For 11 crystals that contain scandium, the static permittivity and Grüneisen parameter were calculated with PBEsol in VASP and collected in the table below.

```
crystal    structure  static relative permittivity  Grüneisen parameter at 300 K
ScGaN2          R-3m                          46.1                           2.1
YScIn2N4        R-3m                          43.6                           1.9
YSc2InN4        R-3m                          51.7                           1.9
ScAlN2          R-3m                          31.4                           1.8
LuScP2O8       I-4m2                          10.8                           0.9
ScBO3           R-3c                          14.4                           0.9
ScAsO4      I4_1/amd                          13.2                           0.8
ScInN2         P-4m2                          12.3                           0.6
ScInN2          P3m1                          13.0                           0.6
ScInSi2O7         C2                           9.8                           0.4
YScSi2O7          C2                          10.1                           0.4
```

Averaged over the 5 crystals that contain oxygen, the Grüneisen parameter was 0.7, and over the rest 1.5. A higher static permittivity mostly went together with a larger Grüneisen parameter. The tendency did not hold for ScInN2 (P3m1) and LuScP2O8. With a higher static permittivity (13.0 against 10.8), ScInN2 (P3m1) nevertheless had the smaller Grüneisen parameter of the two (0.6 against 0.9).